Results for crystals that contain indium: estimated Vickers hardness and volume per atom

Listed are 17 crystals that contain indium with their estimated Vickers hardness and volume per atom, each calculated with PET-MAD-S 1.6 in UPET. Some of these crystals exist only on paper, and calculations of this kind cannot show whether all of them can be made.

\begin{tabular}{lrrr}
\hline
crystal & structure & estimated Vickers hardness (GPa) & volume per atom (Å³) \\
\hline
InSb & wurtzite & 3.1 & 34.97 \\
In5Sb3P2 & R3m & 3.4 & 31.06 \\
Al2Ga3In3Sb8 & Cm & 3.6 & 31.30 \\
Ga2In2Sb3As & Pm & 3.8 & 30.28 \\
In8Sb3P5 & Pm & 3.8 & 28.95 \\
Ga2In4Sb3As3 & Cm & 3.9 & 29.58 \\
In3SbP2 & C222\_1 & 4.1 & 28.47 \\
Ga2In2Sb2AsP & Cm & 4.1 & 27.99 \\
In5As2P3 & Cm & 4.2 & 26.76 \\
GaIn5SbP5 & Pmm2 & 4.4 & 26.09 \\
AlGaInAs3 & Cm & 5.2 & 24.58 \\
Al4In2As5P & Pm & 5.3 & 24.20 \\
Al3InAs4 & P-43m & 5.3 & 24.19 \\
AlGaInP3 & P3m1 & 6.2 & 22.13 \\
In4AsN3 & P-43m & 6.2 & 18.32 \\
Al2GaIn2B3P8 & Pm & 9.2 & 17.96 \\
Ga3In2N5 & R3m & 11.7 & 13.02 \\
\hline
\end{tabular}

Of the crystals listed, InSb has the largest volume per atom, at 34.97 Å³, and Ga3In2N5 the smallest volume per atom, at 13.02 Å³. Where the volume per atom is larger, the estimated Vickers hardness is mostly lower. The tendency does not hold for Al2Ga3In3Sb8 and In5Sb3P2: the volume per atom of Al2Ga3In3Sb8 is larger (31.30 Å³ against 31.06 Å³), but its estimated Vickers hardness, 3.6 GPa, is higher than that of In5Sb3P2, 3.4 GPa. Averaged over the 9 crystals that contain antimony, the volume per atom is 29.85 Å³, against 21.39 Å³ for the rest.